**Electronic permittivity, bulk modulus and shear modulus of crystals that contain hydrogen**

For 14 crystals that contain hydrogen, the electronic permittivity, bulk modulus and shear modulus were obtained from PBEsol calculations carried out in the unnamed code, and the results are compiled below.

```
crystal	electronic relative permittivity	bulk modulus (GPa)	shear modulus (GPa)
Cs3RbH4 (Pm-3m)	3.21	11	8
CsRb3H4 (Pm-3m)	3.04	12	8
Cs2LiGaH5F (Cm)	3.41	15	11
NaH (rock salt)	3.25	24	20
NaH3SeO5 (Cc)	2.43	25	12
Na2H6SeSO10 (P1)	2.33	25	12
Na3LiH4 (Pm-3m)	3.41	26	23
Li4AsH (I4_1/a)	7.42	29	11
Ag2H6SeSO10 (P1)	2.95	31	8
Li2HCl (R-3m)	3.51	33	21
LaH2F (P6/mmm)	3.97	59	23
LaY2H6F3 (R-3m)	4.71	68	29
La2HSe2F (P-6m2)	7.42	83	49
La2HS2F (P-6m2)	6.75	91	52
```

- Crystals with a higher bulk modulus tend to show a higher electronic permittivity as well.
- This tendency is not followed by Ag2H6SeSO10 and Cs2LiGaH5F. Although the bulk modulus of Ag2H6SeSO10 is higher (31 GPa against 15 GPa), its electronic permittivity of 2.95 is lower than the 3.41 of Cs2LiGaH5F.
- A further exception was found for Na2H6SeSO10 and Cs3RbH4. The higher bulk modulus was obtained for Na2H6SeSO10 (25 GPa against 11 GPa), yet its electronic permittivity (2.33) is lower than that of Cs3RbH4 (3.21).